**Calculated band gaps of crystals that contain phosphorus**

The band gaps in this table rest on calculations with PBE+D2 in Quantum ESPRESSO and cover 15 crystals that contain phosphorus. The crystal structures come from an earlier relaxation with a different method, rev-vdW-DF2. The formula gives the mean atomic mass directly. It is not an outcome of the calculations. Whether all of these crystals can be made does not follow from such calculations. Some exist only on paper.

```
crystal	structure	band gap (eV)	mean atomic mass (u)
CdSnP2S6	R-3	1.42	48.5
GeSnPCl	Pmn2_1	0.91	64.4
Ga2PCl	P-6m2	0.84	51.5
SnPS3	C2/m	0.84	49.2
In2PI	P-6m2	0.83	96.9
In2PCl	P-6m2	0.64	74.0
NiPS3	C2/m	0.43	37.2
MnPS3	C2/m	0.31	36.4
B3PN2	C2/m	0.20	15.2
Cd2Si2P3I3	Cm	0.00	75.5
BSbP2	P-3m1	0.00	48.6
NiPTe3	C2/m	0.00	94.5
SnPTe3	C2/m	0.00	106.5
Mn2AsPS6	Cm	0.00	40.8
MnPTe3	C2/m	0.00	93.7
```

In these crystals, the mean atomic mass does not follow the band gap in any clear way.